**Crystals that contain nitrogen: Fermi velocity and mean nearest-neighbour distance**

The following values of the Fermi velocity and mean nearest-neighbour distance refer to 10 crystals that contain nitrogen and were obtained from r2SCAN+D3(BJ) calculations performed with VASP 6.6.1.

```
crystal  structure  mean Fermi velocity (×10⁵ m/s)  mean nearest-neighbour distance (Å)
B2SbN         Cmm2                            6.23                                1.631
ZnSiN2       P-6m2                            5.22                                1.802
MoN           C2/m                            4.63                                2.077
Mo2N          R-3m                            4.11                                2.142
MoN      rock salt                            6.16                                2.157
MoN        WC type                            6.52                                2.175
AlAuIN         R3m                            7.30                                2.447
GaAuIN         R3m                            6.81                                2.493
InAuIN         R3m                            2.58                                2.513
Sr2N          R-3m                            5.06                                2.595
```

The Fermi velocity does not appear to follow the mean nearest-neighbour distance in any systematic way for the crystals listed here. In the series AlAuIN 7.30 ×10⁵ m/s, GaAuIN 6.81 ×10⁵ m/s, InAuIN 2.58 ×10⁵ m/s, in which one element is replaced by the next member of its group, the Fermi velocity decreases at every step. The Fermi velocity ranges from 2.58 ×10⁵ m/s for InAuIN to 7.30 ×10⁵ m/s for AlAuIN. A similar mean nearest-neighbour distance does not imply a similar Fermi velocity: GaAuIN and InAuIN, at 2.493 Å and 2.513 Å, have Fermi velocity values of 6.81 ×10⁵ m/s and 2.58 ×10⁵ m/s.